# Formation energy and minimum direct gap of crystals that contain scandium

Listed below are 20 crystals that contain scandium together with their formation energy and minimum direct gap, each obtained from an r2SCAN calculation in the unnamed plane-wave code.

```
crystal            formation energy (eV/atom)  minimum direct gap (eV)
Y3Sc4N7 (C2/m)                         -2.043                     1.02
Sc2O3 (P-3m1)                          -3.746                     4.44
YScO3 (R-3)                            -3.822                     5.13
ScGaAs2O8 (P-4)                        -1.976                     4.84
Y2ScAlO6 (P4/mmm)                      -3.413                     2.93
Sc2AlN3 (C2/m)                         -1.812                     0.88
ScInN2 (C2/m)                          -1.021                     1.85
YScGa6N8 (C2/m)                        -0.553                     0.36
Y3Sc2AlN6 (C2/m)                       -1.786                     0.70
Y2ScGaN4 (R3m)                         -1.481                     1.77
Sc3GaO6 (R3)                           -3.369                     4.99
LuScO3 (R-3c)                          -3.598                     3.55
ScTaO4 (Pnc2)                          -3.470                     4.15
Sc2TaBiO8 (I-4)                        -2.757                     2.15
Sc2AlIn2N5 (R3m)                       -1.040                     2.70
YSc2Al2N5 (R-3m)                       -1.691                     1.84
ScSnSe2I (I-4m2)                       -1.027                     0.82
YSc2N3 (P2_1/m)                        -2.071                     0.41
LaScO3 (R-3c)                          -3.820                     4.63
NaScZn4N4 (P2/m)                       -0.446                     1.23
```

In terms of formation energy, NaScZn4N4 (-0.446 eV/atom) and YScO3 (-3.822 eV/atom) mark the two ends of the range. Taken as a whole, the table suggests that a smaller minimum direct gap usually accompanies a higher formation energy. One departure from the trend involves ScInN2 and YSc2N3. The formation energy is -1.021 eV/atom for ScInN2 and -2.071 eV/atom for YSc2N3, whereas the minimum direct gap is 1.85 eV and 0.41 eV respectively, so the minimum direct gap of ScInN2 is larger despite its higher formation energy. The 9 crystals that contain oxygen have a mean formation energy of -3.330 eV/atom, against -1.361 eV/atom for the rest.